The following table collects the calculated volume per atom and density of 14 crystals that contain gold. The calculations were carried out in VASP at the PBEsol level. Mean atomic masses are included for reference. They are fixed by the formula and are not calculated quantities.

\begin{tabular}{lrrrr}
\hline
crystal & structure & volume per atom (Å³) & density (g/cm³) & mean atomic mass (u) \\
\hline
CoAgAu2 & C2/m & 15.5 & 15.04 & 140.19 \\
AgAu2 & CdI2 type & 16.8 & 16.49 & 167.27 \\
Cd2Au3 & C2/m & 17.9 & 15.11 & 163.15 \\
LiAu & NiAs type & 18.0 & 9.43 & 101.95 \\
InAu6Sn & P4/mmm & 18.2 & 16.14 & 176.92 \\
AlGa3Au2 & Pn-3m & 18.4 & 9.48 & 105.02 \\
Au8Sb3As & P4mm & 19.7 & 14.17 & 168.00 \\
In2Au & C2/m & 22.1 & 10.71 & 142.20 \\
Mg2AgAuSb2 & P-4m2 & 22.5 & 7.35 & 99.50 \\
AuP2I & Pmma & 23.5 & 6.82 & 96.45 \\
Au2HgSnSe4 & I-42m & 27.2 & 7.84 & 128.64 \\
AlInCuAuTe4 & I-4 & 29.6 & 6.40 & 114.09 \\
Rb3Au3Sb2 & R-3m & 32.1 & 7.04 & 136.35 \\
InAuTe2 & P3m1 & 32.9 & 7.17 & 141.75 \\
\hline
\end{tabular}

Of all crystals listed, InAuTe2 has the largest volume per atom (32.9 Å³) and CoAgAu2 the smallest (15.5 Å³). A larger volume per atom goes, as a rule, with a lower density.

Of Au8Sb3As and LiAu, it is Au8Sb3As that has the larger volume per atom (19.7 Å³, against 18.0 Å³ for LiAu). Its density, however, is higher: 14.17 g/cm³ against 9.43 g/cm³. Density equals mean atomic mass over volume per atom. For Au8Sb3As the mean atomic mass is 168.00 u, for LiAu it is 101.95 u, and the heavier atoms of Au8Sb3As more than compensate for its larger volume per atom. That is why Au8Sb3As is the denser crystal. Likewise, InAu6Sn has a larger volume per atom than CoAgAu2, at 18.2 Å³ compared with 15.5 Å³, but the density of InAu6Sn (16.14 g/cm³) is higher than that of CoAgAu2 (15.04 g/cm³). Comparing InAu6Sn with CoAgAu2, the larger volume per atom of InAu6Sn would lower its density, but its mean atomic mass of 176.92 u, compared with 140.19 u, raises it by more. The higher density of InAu6Sn results from this alone. For LiAu and InAu6Sn, nearly equal values of volume per atom (18.0 Å³, 18.2 Å³) are accompanied by clearly different values of density (9.43 g/cm³, 16.14 g/cm³). A mean volume per atom of 18.3 Å³ is found for the 3 crystals that contain silver, and one of 23.6 Å³ for the rest.